Computed maximum shift of a host atom, defect formation energy and outward shift of the neighbours for point defects in crystals that contain arsenic

What follows is a table of 17 point defects in crystals that contain arsenic with their maximum shift of a host atom, defect formation energy and outward shift of the neighbours, each value calculated with PET-OMat-S+D3(BJ) in UPET 0.3.1.

\begin{tabular}{lrrrrr}
\hline
crystal & crystal structure & defect & max. shift of a host atom (Å) & defect formation energy (eV) & mean outward shift of neighbours (Å) \\
\hline
GaInAs2 & P3m1 & As vacancy (next to 4 In), cell of 31 atoms & 0.411 & 1.894 & -0.213 \\
AlGa5As6 & R3 & As vacancy (site 4 of 4), cell of 23 atoms & 0.315 & 3.065 & -0.308 \\
Nb2AsP & Cm & P-on-Nb antisite (site 1 of 4), cell of 24 atoms & 0.108 & 3.243 & -0.019 \\
GaAs & zinc blende & As vacancy, cell of 31 atoms & 0.503 & 3.063 & -0.235 \\
AlGa3AsP3 & R3m & As vacancy, cell of 31 atoms & 0.228 & 3.348 & -0.201 \\
LiMgAs & half-Heusler & Mg-on-Li antisite, cell of 24 atoms & 0.064 & 0.899 & -0.001 \\
BaZnAsF & P4/nmm & Zn vacancy, cell of 31 atoms & 0.137 & 1.881 & 0.014 \\
Ga4Sb2AsP & Pm & P-on-Ga antisite (site 1 of 4), cell of 32 atoms & 0.137 & 1.865 & 0.005 \\
GaAlAs2 & I-42d & Ga-on-As antisite, cell of 40 atoms & 0.049 & 2.483 & 0.014 \\
In2AsP & P3m1 & In-on-P antisite, cell of 36 atoms & 0.189 & 2.201 & 0.174 \\
KHgAs & P6\_3/mmc & K vacancy, cell of 23 atoms & 0.086 & 2.277 & -0.018 \\
InAs & wurtzite & In vacancy, cell of 35 atoms & 0.444 & 2.703 & -0.431 \\
In5Sb3As2 & R3m & As vacancy (site 1 of 2), cell of 29 atoms & 0.976 & 1.942 & -0.235 \\
CdAs2 & I4\_122 & As-on-Cd antisite, cell of 24 atoms & 0.115 & 1.303 & -0.025 \\
GaInAsP & P3m1 & Ga-on-As antisite, cell of 36 atoms & 0.047 & 1.872 & -0.014 \\
AlGa4As5 & R3m & Ga vacancy (site 1 of 4), cell of 39 atoms & 0.397 & 3.024 & -0.236 \\
AlIn4As5 & R3m & In vacancy (site 2 of 4), cell of 29 atoms & 0.506 & 2.899 & -0.400 \\
\hline
\end{tabular}

- The In-on-P antisite in In2AsP comes out with the largest outward shift of the neighbours in the table (0.174 Å), and the In vacancy in InAs with the smallest outward shift of the neighbours (-0.431 Å).
- The maximum shift of a host atom and the outward shift of the neighbours broadly run against each other here, so that a larger maximum shift of a host atom usually comes with a smaller outward shift of the neighbours.
- An example that does not follow the pattern is the In-on-P antisite in In2AsP, whose maximum shift of a host atom of 0.189 Å exceeds the 0.086 Å of the K vacancy in KHgAs, while the outward shift of the neighbours of the In-on-P antisite in In2AsP (0.174 Å) is larger than that of the K vacancy in KHgAs (-0.018 Å).
- The 5 crystals that contain phosphorus have a mean outward shift of the neighbours of -0.011 Å, while the others average -0.173 Å.

The defect energies are for neutral defects, with atoms exchanged with the pure elements.